The density and volume per atom shown here for 7 crystals of space group P6_3/mmc that contain arsenic were not measured but calculated, with r2SCAN as implemented in VASP 6.6.1. The mean atomic mass required no calculation of the crystal and was obtained from the formula alone.

| crystal | density (g/cm³) | mean atomic mass (u) | volume per atom (Å³) |
|---|---|---|---|
| TiAs | 5.9 | 61.4 | 17.31 |
| Ga3As | 6.3 | 71.0 | 18.63 |
| As2S | 5.1 | 60.6 | 19.81 |
| AlAs | 3.9 | 51.0 | 21.97 |
| GaAs | 5.3 | 72.3 | 22.57 |
| CaIn2As2 | 5.2 | 83.9 | 26.93 |
| InAs | 5.7 | 94.9 | 27.59 |

The largest volume per atom in the table was found for InAs (27.59 Å³), the smallest for TiAs (17.31 Å³). Crystals with a larger volume per atom generally also had a higher mean atomic mass. An exception to this tendency was AlAs: its volume per atom was larger than that of TiAs (21.97 Å³ against 17.31 Å³), yet its mean atomic mass was lower (51.0 u against 61.4 u). For the series AlAs 21.97 Å³, GaAs 22.57 Å³, InAs 27.59 Å³, which differed only in one element taken from successive periods of the same group, the volume per atom increased each time.